# Ionisation energy, electron affinity and band gap of single layers that contain sulfur

For 8 single layers that contain sulfur we calculated the ionisation energy, electron affinity and band gap with LDA, using SIESTA, and collected the results in the table below. The structures used here are not relaxed with the same method. They were relaxed earlier with PBE+D3(BJ).

| crystal | ionisation energy (eV) | electron affinity (eV) | band gap (eV) |
|---|---|---|---|
| Ta2S5 | 6.08 | 5.89 | 0.18 |
| Bi2S2O | 5.27 | 4.40 | 0.87 |
| ZrS2 | 6.44 | 5.50 | 0.95 |
| InS | 6.54 | 4.76 | 1.78 |
| MgAu2SiS4 | 5.59 | 3.70 | 1.89 |
| Al2SeS | 5.98 | 4.02 | 1.96 |
| Ga8Se7S | 6.09 | 4.09 | 2.01 |
| Ga3Se2S | 6.02 | 3.92 | 2.10 |

The band gap and the electron affinity mostly move in opposite directions: a larger band gap usually comes with a smaller electron affinity. Compare Ga8Se7S with MgAu2SiS4. Although Ga8Se7S has the larger band gap (2.01 eV, against 1.89 eV), its electron affinity of 4.09 eV is larger than the 3.70 eV of MgAu2SiS4. Of the crystals listed, Ga3Se2S has the largest band gap (2.10 eV) and Ta2S5 the smallest (0.18 eV).